For 8 crystals of space group R3m we have calculated the band gap, volume per atom and elastic constant C13 with RPBE, using SIESTA, and the results are collected in the following table.

```
crystal       band gap (eV)  volume per atom (Å³)  C13 (GPa)
Li3GaIn                 0.0                  18.1          4
MgZnSeS                 2.0                  24.4         34
ZnCdSeS                 1.3                  25.6         32
ZnHgSeS                 0.4                  25.9         37
Mg2Zn3Cd2Se7            1.1                  27.3         32
MgSnAs2                 0.0                  30.2         20
Cd2TeS                  0.2                  32.4         24
MgHgTeSe                0.2                  33.9         23
```

On the whole, the elastic constant C13 is higher where the band gap is larger. This is a tendency, not a strict law. Compare ZnCdSeS with ZnHgSeS. The band gap is 1.3 eV for ZnCdSeS and 0.4 eV for ZnHgSeS, so that of ZnCdSeS is larger. Even so, the elastic constant C13 of ZnCdSeS, 32 GPa, is lower than that of ZnHgSeS, 37 GPa. Taking the 4 crystals that contain zinc on their own, we find a mean elastic constant C13 of 34 GPa. For the remaining crystals the mean is 18 GPa. The elastic constant C13 spans a range from 4 GPa for Li3GaIn up to 37 GPa for ZnHgSeS.